# Table of band gap, formation energy and volume per atom for crystals that contain oxygen

Here we look at 10 crystals that contain oxygen. The table shows their band gap, formation energy and volume per atom. We calculated these values with r2SCAN, using the unnamed code. One column is different from the others. The mean atomic mass comes from the formula, not from the calculations.

| crystal | structure | band gap (eV) | formation energy (eV/atom) | volume per atom (Å³) | mean atomic mass (u) |
|---|---|---|---|---|---|
| Ba3Ca3InBiO2 | P-4m2 | 0.00 | −1.58 | 28.1 | 88.80 |
| ZrWO5 | Amm2 | 0.45 | −2.78 | 14.3 | 50.72 |
| SrCu2O3 | Cmmm | 0.00 | −1.51 | 13.2 | 43.78 |
| KNb2BiO6 | Fm-3m | 0.00 | −2.28 | 13.1 | 52.99 |
| SrCaNb2O6 | Fm-3m | 0.00 | −3.03 | 13.0 | 40.95 |
| Nb2O5 | Cm | 2.98 | −2.84 | 12.8 | 37.97 |
| ZrHfTi2O8 | Pmmm | 2.27 | −3.46 | 11.6 | 41.12 |
| Zr2NbVO8 | I-4 | 0.85 | −3.24 | 10.9 | 37.86 |
| HfNbO4 | Pmmn | 0.00 | −3.14 | 10.8 | 55.90 |
| CaZrAl2O6 | P4/mmm | 2.16 | −3.22 | 9.7 | 28.13 |

Now compare the band gap with the mean atomic mass. Crystals with a larger band gap mostly have a lower mean atomic mass. This is a tendency, not a strict rule. Here is one exception. The band gap of ZrWO5 is 0.45 eV, and that of SrCaNb2O6 is 0.00 eV. So ZrWO5 has the larger band gap. But the mean atomic mass of ZrWO5 is higher: 50.72 u, compared with 40.95 u for SrCaNb2O6. The same kind of exception appears with Nb2O5 and CaZrAl2O6. With 2.98 eV, Nb2O5 has the larger band gap of the two, since CaZrAl2O6 has 2.16 eV. Its mean atomic mass, however, is higher. It is 37.97 u for Nb2O5 and 28.13 u for CaZrAl2O6.